# Defect formation energy and density of states near the Fermi level across point defects in crystals that contain titanium, computed values

Each of the 13 point defects in crystals that contain titanium in the table was calculated with PBE in SIESTA 5.4.2, and the columns give the defect formation energy and density of states near the Fermi level that came out.

| crystal | crystal structure | defect | defect formation energy (eV) | DOS within 0.4 eV of the Fermi level (states/eV per atom) |
|---|---|---|---|---|
| ZrTiN2 | R-3m | Zr-on-Ti antisite, cell of 28 atoms | 0.138 | 0.39 |
| Ti2AlN | P6_3/mmc | C interstitial, cell of 33 atoms | 1.510 | 0.47 |
| BaTi2As2O | P4/mmm | As interstitial, cell of 25 atoms | 1.744 | 0.48 |
| TiBe12 | I4/mmm | Be vacancy (10-fold site), cell of 25 atoms | 1.803 | 0.22 |
| Ti3WSi4 | Pmm2 | Si-on-Ti antisite (site 3 of 3), −0.5% biaxial strain in the (001) plane, cell of 32 atoms | 2.105 | 0.56 |
| Ti3Se4 | P6_3/m | Ti vacancy, cell of 27 atoms | 2.208 | 0.68 |
| ZrHfTiN3 | I4mm | Zr vacancy, cell of 29 atoms | 2.736 | 0.29 |
| HfTi2N3 | P2/m | N vacancy (site 2 of 4), cell of 23 atoms | 3.470 | 0.42 |
| TiIrO4 | Cmmm | O vacancy (next to 1 Ir and 2 Ti), cell of 23 atoms | 3.545 | 0.43 |
| TiIr3O8 | P2/m | O vacancy (site 2 of 4), cell of 23 atoms | 3.600 | 0.44 |
| TiTaCN | R3m | Ti vacancy, cell of 27 atoms | 3.922 | 0.27 |
| Hf2TiCN2 | P-3m1 | Hf vacancy, cell of 23 atoms | 5.323 | 0.28 |
| Ti5SnN6 | C2/m | Sn-on-Ti antisite (site 2 of 3), cell of 24 atoms | 7.232 | 0.46 |

Sorted from the highest density of states near the Fermi level to the lowest density of states near the Fermi level, the list starts with the Ti vacancy in Ti3Se4 at 0.68 states/eV per atom and ends with the Be vacancy in TiBe12 at 0.22 states/eV per atom. In this table the defect formation energy and the density of states near the Fermi level show no clear relation to each other. The defect energies are for neutral defects, with atoms exchanged with the pure elements.